## Values of maximum atomic spin moment, formation energy and volume per atom obtained for crystals that contain gadolinium

The table below lists the maximum atomic spin moment, formation energy and volume per atom of 10 crystals that contain gadolinium, as calculated with PBE+U in VASP 6.6.1. The mean atomic mass did not come from the calculations. It was obtained directly from the formula of each crystal.

\begin{tabular}{lrrrr}
\hline
crystal & max. spin moment of an atom (μB) & formation energy (eV/atom) & mean atomic mass (u) & volume per atom (Å³) \\
\hline
GdGaO3 (Pnma) & 6.84 & -3.06 & 55 & 11.7 \\
Gd2TiS3O2 (Pbam) & 6.85 & -2.70 & 61 & 21.5 \\
CsLi3Gd2Te5 (Cmcm) & 6.88 & -1.46 & 101 & 32.4 \\
SrGd2Pd6P6 (Immm) & 6.90 & -0.91 & 82 & 17.3 \\
Gd3NbSb5 (P6\_3/mcm) & 6.93 & -0.76 & 130 & 26.0 \\
GdIn2Rh4Ge4 (I-42m) & 6.92 & -0.58 & 99 & 19.1 \\
Gd3Ga5Pt2Ge4 (Immm) & 6.93 & -0.55 & 107 & 19.5 \\
Sr4GdGa9 (R-3m) & 7.08 & -0.37 & 81 & 23.9 \\
Gd5Zn2Sn (I4/mcm) & 7.08 & -0.36 & 129 & 27.5 \\
GdBe6AlAu3 (R-3c) & 6.92 & -0.14 & 75 & 14.6 \\
\hline
\end{tabular}

On the whole, where the formation energy was higher, the maximum atomic spin moment was larger too. One exception was GdBe6AlAu3, whose formation energy of −0.14 eV/atom was higher than the −0.76 eV/atom of Gd3NbSb5, while its maximum atomic spin moment, 6.92 μB, was smaller than that of Gd3NbSb5, 6.93 μB.